# Formation energy, density and volume per atom in a set of crystals of space group Pm-3m that contain nitrogen

We calculated the formation energy, density and volume per atom of 6 crystals of space group Pm-3m that contain nitrogen with PBE, using ABINIT 10.8.3, and the results are collected in the table. The mean atomic mass comes straight from the formula and is not an outcome of the calculations.

```
crystal,formation energy (eV/atom),density (g/cm³),volume per atom (Å³),mean atomic mass (u)
Mg3CdN,-0.3257,3.95,16.8,39.87
V3CdN,-0.3810,7.15,13.0,55.85
Zr3InN4,-1.1070,7.34,12.6,55.57
ZrIn3N4,-0.0589,7.71,13.2,61.46
CdNi3N,-0.0589,8.75,11.5,60.50
CdCo3N,0.0473,8.86,11.4,60.64
```

- The volume per atom and the density tend to run against each other. Where the volume per atom is larger, the density is mostly lower.
- ZrIn3N4 does not fit this tendency: its volume per atom is larger than that of V3CdN (13.2 Å³ against 13.0 Å³), yet its density is higher (7.71 g/cm³ against 7.15 g/cm³).
- Although ZrIn3N4 has the larger volume per atom, it is the denser of the two. The reason is that its atoms are heavier on average, 61.46 u against 55.85 u for V3CdN, and density is the mean atomic mass divided by the volume per atom.